# Density, formation energy and mean nearest-neighbour distance for a set of crystals that contain tellurium

For 8 crystals that contain tellurium, I calculated the density, formation energy and mean nearest-neighbour distance with r2SCAN in VASP. The results are in the table below.

```json
[
  {"crystal": "ZnSn2Pb2Te5", "structure": "P4mm", "density (g/cm³)": 7.28, "formation energy (eV/atom)": -0.14, "mean nearest-neighbour distance (Å)": 3.037},
  {"crystal": "AlAgTe2O8", "structure": "P2/c", "density (g/cm³)": 6.17, "formation energy (eV/atom)": -1.38, "mean nearest-neighbour distance (Å)": 1.909},
  {"crystal": "LaCuTe2", "structure": "R-3m", "density (g/cm³)": 6.50, "formation energy (eV/atom)": -0.95, "mean nearest-neighbour distance (Å)": 3.030},
  {"crystal": "K2TeOF4", "structure": "Cmcm", "density (g/cm³)": 3.57, "formation energy (eV/atom)": -2.48, "mean nearest-neighbour distance (Å)": 2.169},
  {"crystal": "Sn2Pb2Te3Se", "structure": "Pmmm", "density (g/cm³)": 7.15, "formation energy (eV/atom)": -0.41, "mean nearest-neighbour distance (Å)": 3.150},
  {"crystal": "In6Te", "structure": "R-3m", "density (g/cm³)": 5.35, "formation energy (eV/atom)": -0.03, "mean nearest-neighbour distance (Å)": 2.792},
  {"crystal": "Zr2SiGeTe8", "structure": "Pmmm", "density (g/cm³)": 5.70, "formation energy (eV/atom)": -0.30, "mean nearest-neighbour distance (Å)": 2.804},
  {"crystal": "Zn6Te5O", "structure": "P31m", "density (g/cm³)": 5.80, "formation energy (eV/atom)": -0.65, "mean nearest-neighbour distance (Å)": 2.361}
]
```

The mean nearest-neighbour distance ranges from 1.909 Å for AlAgTe2O8 to 3.150 Å for Sn2Pb2Te3Se. Crystals with a larger mean nearest-neighbour distance tend, on the whole, to have a higher density as well. An exception can be seen in In6Te, whose mean nearest-neighbour distance (2.792 Å) is larger than that of AlAgTe2O8 (1.909 Å), while its density (5.35 g/cm³) is lower than that of AlAgTe2O8 (6.17 g/cm³). Please bear in mind that some of these crystals exist only on paper, and calculations of this kind cannot show whether all of them can be made.